Calculated values of density and volume per atom follow for 10 crystals of three elements. Method: PBE. Program: VASP. Mean atomic mass is included for reference. It is derived from the formula alone.

```
crystal    structure  density (g/cm³)  volume per atom (Å³)  mean atomic mass (u)
Ca4AlO         F-43m              1.8                 31.48                  33.9
K3ScBr6        Fm-3m              2.8                 38.41                  64.2
Al5GaAs6        P31m              3.8                 23.58                  54.5
Ga2GeSe3        I4mm              4.8                 25.77                  74.8
Ti2Al5Ni3     P4/mmm              4.9                 13.76                  40.7
Ga2InAs3        Imm2              5.2                 25.67                  79.8
NiPdGe6        Fm-3m              7.3                 17.20                  75.1
GaHgS          P-6m2              7.3                 22.87                 100.8
HfWSi3          P3m1              8.7                 17.04                  89.3
TiWN2          P-3m1             10.8                  9.97                  64.9
```

In most cases, a larger volume per atom goes with a lower density. GaHgS and Ti2Al5Ni3 do not fit. With 22.87 Å³ against 13.76 Å³, GaHgS has the larger volume per atom. Its density, 7.3 g/cm³, is nonetheless higher than that of Ti2Al5Ni3, 4.9 g/cm³. Why is GaHgS denser than Ti2Al5Ni3 despite more volume per atom? The mean atomic mass is higher: 100.8 u for GaHgS, 40.7 u for Ti2Al5Ni3. Since density is mass per atom over volume per atom, the heavier atoms outweigh the extra volume. The density ranges from 1.8 g/cm³ for Ca4AlO to 10.8 g/cm³ for TiWN2.

As a rule, PBE slightly overestimates volumes, so it slightly underestimates densities.